Here are density, maximum zone-centre phonon frequency without LO shift and mean nearest-neighbour distance for 13 crystals of four elements. The calculations used PET-OMat-S and were carried out in UPET.

```
crystal	density (g/cm³)	max. phonon at Γ, no LO shift (cm⁻¹)	mean nearest-neighbour distance (Å)
InB2PN2 (Cm)	3.47	1442	1.5768
Zr3SiGe2N8 (Pm)	4.53	905	1.8903
BaCo2CO (Fmmm)	5.38	870	2.0851
Ba2YNbO6 (Fm-3m)	5.88	774	2.2483
Si4Ge3Sn2C3 (Cm)	4.83	692	2.1017
YSc2Ga3N6 (C2)	5.78	635	2.1503
La2Sc2InN5 (C2/m)	6.25	549	2.3263
ZrHfTi2N4 (P2/m)	8.09	545	2.1889
Ti2NbVSi4 (Pmm2)	4.93	397	2.5625
TiZnCu2S4 (I-4)	3.97	390	2.3133
Co2PdRuSi8 (R3m)	5.34	364	2.3460
Zn3Hg3SeS5 (P3m1)	5.98	309	2.4272
Ga2Cu2Te3S (C2)	5.51	277	2.4327
```

A larger mean nearest-neighbour distance tends to go with a lower maximum zone-centre phonon frequency without LO shift. Ba2YNbO6 and YSc2Ga3N6 are one exception to this. The mean nearest-neighbour distance of Ba2YNbO6 is larger (2.2483 Å against 2.1503 Å). Its maximum zone-centre phonon frequency without LO shift is higher (774 cm⁻¹ against 635 cm⁻¹). The mean maximum zone-centre phonon frequency without LO shift is 325 cm⁻¹ for the 3 crystals that contain sulfur. For the remaining crystals it is 717 cm⁻¹.